This table summarises the density and volume per atom of 9 crystals that contain barium. The values are not measured but were calculated with PET-OMAD-S in UPET. The column of mean atomic mass is obtained from the formula of each crystal rather than from the calculations. A calculation of this type says nothing about whether a given crystal can be made, and some of those listed here exist only on paper.

| crystal | structure | density (g/cm³) | volume per atom (Å³) | mean atomic mass (u) |
|---|---|---|---|---|
| BaPt2S3 | P4_12_12 | 7.4 | 23.4 | 103.95 |
| BaS | NiAs type | 4.4 | 32.0 | 84.70 |
| Ba2Tl2CuO6 | I4/mmm | 8.1 | 15.6 | 76.63 |
| Ba2LaNbS6 | C2/m | 4.4 | 26.3 | 69.88 |
| BaCu2O2 | I4_1/amd | 6.1 | 16.1 | 59.28 |
| Ba2CaMoO6 | Fm-3m | 5.8 | 14.5 | 50.67 |
| Ba3ZrTi2O9 | P4/mmm | 6.2 | 13.3 | 49.53 |
| Ba2CaNb3O9 | Cmmm | 6.2 | 13.3 | 49.16 |
| BaCaZr2O6 | Cmmm | 5.4 | 13.9 | 45.59 |

Separating out the 3 crystals that contain sulfur gives a mean volume per atom of 27.2 Å³ for this group and 14.5 Å³ for the others. The table shows a broad tendency for the volume per atom to follow the mean atomic mass: where the mean atomic mass is higher, the volume per atom is usually larger too. Ba3ZrTi2O9 departs from this trend. Its mean atomic mass is higher than that of BaCaZr2O6 (49.53 u against 45.59 u), yet its volume per atom is smaller (13.3 Å³ against 13.9 Å³).